**Films that contain indium: electron affinity and minimum direct gap**

The table lists electron affinity and minimum direct gap for 13 films that contain indium, calculated with HSE06 in VASP. All crystals were first relaxed with r2SCAN, and the calculations were then performed on the relaxed structures.

| crystal | crystal structure | film | electron affinity (eV) | minimum direct gap (eV) |
|---|---|---|---|---|
| GaInSb2(11-20) | R3m | 6.8 Å | 4.336 | 1.017 |
| ZnIn4P4S(11-20) | R3m | 8.2 Å | 3.702 | 2.006 |
| ScInN2(110) | P4/mmm | 9.1 Å | 3.391 | 1.494 |
| YScInN3(010) | Imm2 | 9.5 Å | 2.002 | 2.594 |
| In2AsP(001) | P2_13 | 3.7 Å | 3.353 | 2.669 |
| Al4InSb4P(100) | I-4 | 19.2 Å | 4.232 | 1.179 |
| Hf2InPt2Sb(110) | I-42d | 4.5 Å | 3.832 | 0.335 |
| AlIn2SbP2(010) | Imm2 | 8.6 Å | 3.757 | 1.360 |
| In3P2N(11-20) | P3m1 | 3.9 Å | 3.465 | 2.583 |
| In3SbAs2(100) | I-4m2 | 4.4 Å | 3.462 | 1.762 |
| GaIn3Te2Se2(100) | C2 | 8.2 Å | 4.356 | 1.482 |
| GaIn3Sb2As2(010) | Cm | 6.6 Å | 4.305 | 1.107 |
| AlIn2P2N(11-20) | P3m1 | 3.8 Å | 3.383 | 2.840 |

The largest electron affinity in the table belongs to GaIn3Te2Se2(100) (4.356 eV), the smallest to YScInN3(010) (2.002 eV). As a rule, though not without exceptions, the minimum direct gap is smaller for crystals whose electron affinity is larger. The comparison of GaIn3Te2Se2(100) with Hf2InPt2Sb(110) runs against the tendency: the electron affinity of GaIn3Te2Se2(100) is larger (4.356 eV against 3.832 eV), whereas its minimum direct gap is larger (1.482 eV against 0.335 eV). Here, too, the tendency does not hold. For ZnIn4P4S(11-20), the electron affinity is larger than for ScInN2(110) (3.702 eV and 3.391 eV), whereas the minimum direct gap is larger (2.006 eV and 1.494 eV). For ScInN2(110) and AlIn2P2N(11-20), the electron affinity is nearly equal (3.391 eV against 3.383 eV), whereas the minimum direct gap differs markedly (1.494 eV against 2.840 eV). Separating the table into crystals that contain gallium and those that do not gives mean electron affinities of 4.332 eV for the 3 in the first group and 3.458 eV for the rest.